The table below lists 8 germanium-doped crystals with their change in volume per atom and distance to the site's neighbours. All values were calculated with MACE-MPA-0 in MACE.

```
crystal     crystal structure                      defect  change in volume (%)  mean distance to neighbours (Å)
CaSb2O6                 P-31m  Ge-doped, cell of 72 atoms                 -0.54                             1.95
AlGa5N6                  P3m1  Ge-doped, cell of 48 atoms                  3.17                             2.26
Al2Ga4P3N3               P3m1  Ge-doped, cell of 36 atoms                 -0.03                             2.38
ZnTe              zinc blende  Ge-doped, cell of 32 atoms                 -0.44                             2.50
NbFeSb           half-Heusler  Ge-doped, cell of 24 atoms                 -1.22                             2.53
ScN               zinc blende  Ge-doped, cell of 32 atoms                  3.61                             2.53
BaCd2P2                 P-3m1  Ge-doped, cell of 30 atoms                  1.08                             2.78
Li2Ga                    Cmcm  Ge-doped, cell of 36 atoms                 -0.41                             2.88
```

Among these crystals, Ge-doped ScN has the largest change in volume per atom (3.61 %) and Ge-doped NbFeSb the smallest (-1.22 %). We do not see any clear link between distance to the site's neighbours and change in volume per atom for these crystals. Ge-doped ZnTe and Ge-doped ScN have nearly the same distance to the site's neighbours (2.50 Å and 2.53 Å), but their change in volume per atom differs clearly: -0.44 % against 3.61 %.